In the following table, 14 crystals of space group Pm-3m that contain sulfur are compared by their transverse speed of sound, shear modulus, mean nearest-neighbour distance and Poisson's ratio, each value calculated with PET-OMat-S in UPET.

```
crystal,transverse speed of sound (km/s),shear modulus (GPa),mean nearest-neighbour distance (Å),Poisson's ratio
K8SeS3,2.1,8.5,3.26,0.281
Na8SeS3,2.6,14.2,2.87,0.239
Pb4TeS3,1.8,24.0,3.09,0.282
Al4Te3S,2.3,24.8,2.87,0.276
Pb4SeS3,1.8,24.9,3.03,0.281
ZnSn3S4,2.3,25.9,2.85,0.299
Li8TeS3,3.4,26.2,2.54,0.188
Al4TeS3,2.8,27.6,2.71,0.323
La3LuS4,2.2,29.2,2.89,0.337
Cd4TeS3,2.2,29.3,2.85,0.293
Li8SeS3,3.9,29.8,2.49,0.189
La4SeS3,2.3,30.1,2.97,0.330
Sc3MnS4,3.3,41.8,2.60,0.304
ScMn3S4,3.3,43.8,2.58,0.246
```

In most cases, a crystal with a higher transverse speed of sound has a smaller mean nearest-neighbour distance. Compared with Cd4TeS3, La4SeS3 has the higher transverse speed of sound (2.3 km/s against 2.2 km/s). Even so, its mean nearest-neighbour distance is larger: 2.97 Å against 2.85 Å. At one end of the range lies K8SeS3, with a mean nearest-neighbour distance of 3.26 Å. At the other lies Li8SeS3, with 2.49 Å.